**Overview of band gap and formation energy in crystals of space group P3m1 that contain sulfur**

The table lists the band gap and formation energy of 10 crystals of space group P3m1 that contain sulfur, calculated with PBE+D3(BJ) in Quantum ESPRESSO. Values of mean atomic mass follow from each formula and are not outputs of the calculations.

```
crystal        mean atomic mass (u)  band gap (eV)  formation energy (eV/atom)
Mg6SeS5                       32.09          2.840                      -1.464
ZnS                           48.72          1.666                      -0.539
Ga8Se7S                       71.42          0.780                      -0.575
AlGa3In4Se6S2                 77.09          0.539                      -0.538
In8Te3Se3S2                  100.15          0.155                      -0.401
Sn4Te3SeS4                    88.74          0.000                      -0.291
LiGaSeS                       46.92          0.000                      -0.703
GeSeS                         61.22          0.000                      -0.236
Sn2TeSeS2                     84.69          0.000                      -0.349
Ga4Tl4Se7S                   105.08          0.000                      -0.316
```

Crystals with a larger band gap mostly have a lower formation energy, though not without exception. The tendency does not hold for AlGa3In4Se6S2 and LiGaSeS. With 0.539 eV against 0.000 eV, AlGa3In4Se6S2 leads in band gap, while its formation energy of -0.538 eV/atom is higher than the -0.703 eV/atom of LiGaSeS.